The table lists the calculated minimum direct gaps of 8 crystals that contain aluminium, obtained with LDA in SIESTA. All crystal structures were relaxed beforehand with rev-vdW-DF2. The column of mean atomic mass comes from the formula, not from the calculations.

```
crystal    structure  minimum direct gap (eV)  mean atomic mass (u)
AlBN2          P-3m1                    1.935                    16
AlBN2           Pmma                    2.720                    16
AlB3As2N2       Pmm2                    0.997                    30
AlBN2           Pmmn                    3.809                    16
AlGaBN3         P3m1                    1.743                    25
AlB2P3          Cmcm                    0.703                    24
AlB3AsN3        Imm2                    2.025                    22
Al3B5N8         Pmm2                    3.551                    15
```

Crystals with a higher mean atomic mass tend to have a smaller minimum direct gap. AlB3As2N2 runs against this tendency: its mean atomic mass is higher than that of AlB2P3 (30 u vs. 24 u), but its minimum direct gap is larger (0.997 eV vs. 0.703 eV). AlBN2 (Pmmn) has the largest minimum direct gap in the table (3.809 eV), and AlB2P3 has the smallest minimum direct gap (0.703 eV).